# Maximum atomic spin moment and change in volume per atom of oxygen-doped crystals

Here are 9 oxygen-doped crystals. The maximum atomic spin moment and change in volume per atom in each row come from PBEsol calculations run in GPAW 26.7.0.

| crystal | crystal structure | defect | max. spin moment of an atom (μB) | change in volume (%) |
|---|---|---|---|---|
| AlB5N6 | R3 | O-doped, cell of 48 atoms | 0.1 | 0.5 |
| AlTlF4 | I4/mcm | O-doped, cell of 24 atoms | 0.3 | 0.3 |
| Si2GeN4 | P2_1/m | O-doped, cell of 28 atoms | 0.2 | 2.0 |
| Si3Ge3N8 | R3 | O-doped, cell of 28 atoms | 0.2 | 1.6 |
| Si3N4 | P31c | O-doped, cell of 28 atoms | 0.3 | 0.8 |
| ScCrC2 | P6_3/mmc | O-doped, cell of 32 atoms | 1.0 | −0.4 |
| SrF2 | fluorite | O-doped, cell of 24 atoms | 0.5 | 0.5 |
| VF2 | P4_2/mnm | O-doped, +0.5% biaxial strain in the (001) plane, cell of 24 atoms | 2.6 | −1.2 |
| CaCrF4 | I4/mcm | O-doped, cell of 24 atoms | 3.4 | −1.9 |

The change in volume per atom ranges from −1.9 % for O-doped CaCrF4 up to 2.0 % for O-doped Si2GeN4. Crystals with a larger change in volume per atom mostly have a smaller maximum atomic spin moment. Compare O-doped Si2GeN4 and O-doped AlB5N6. The change in volume per atom of O-doped Si2GeN4 is larger, 2.0 % against 0.5 %, but its maximum atomic spin moment is larger: 0.2 μB against 0.1 μB. The 3 crystals that contain silicon have a mean change in volume per atom of 1.5 %. The others average −0.4 %.